Calculated mean nearest-neighbour distance and surface energy for films that contain molybdenum

This table covers 8 films that contain molybdenum. It shows mean nearest-neighbour distance and surface energy. These were computed with PET-OMAD-S, using UPET 0.3.1.

```
crystal         crystal structure   film  mean nearest-neighbour distance (Å)  surface energy (J/m²)
TaV2MoC4(010)                C2/m  7.5 Å                               2.0342                   3.03
RuMo(11-20)               WC type  8.2 Å                               2.5795                   2.89
NbMo5(010)                   Cmmm  8.9 Å                               2.6535                   2.85
AlMoB(001)                   Cmcm  4.6 Å                               2.1237                   2.83
Ti2TaMo3(010)                Cmmm  4.6 Å                               2.6010                   2.34
W2MoSi5Ge(010)                 Cm  6.8 Å                               2.5503                   2.15
VMoN2(10-10)                P-3m1  7.2 Å                               2.0098                   2.11
TiAl6Mo(010)                 C2/m  7.6 Å                               2.6338                   1.89
```

NbMo5(010) has the largest mean nearest-neighbour distance, at 2.6535 Å. VMoN2(10-10) has the smallest, at 2.0098 Å. Mean nearest-neighbour distance does not tell us much about surface energy here. There is no clear pattern. Compare NbMo5(010) and TiAl6Mo(010). The mean nearest-neighbour distance is almost equal (2.6535 Å, 2.6338 Å). The surface energy is not (2.85 J/m², 1.89 J/m²).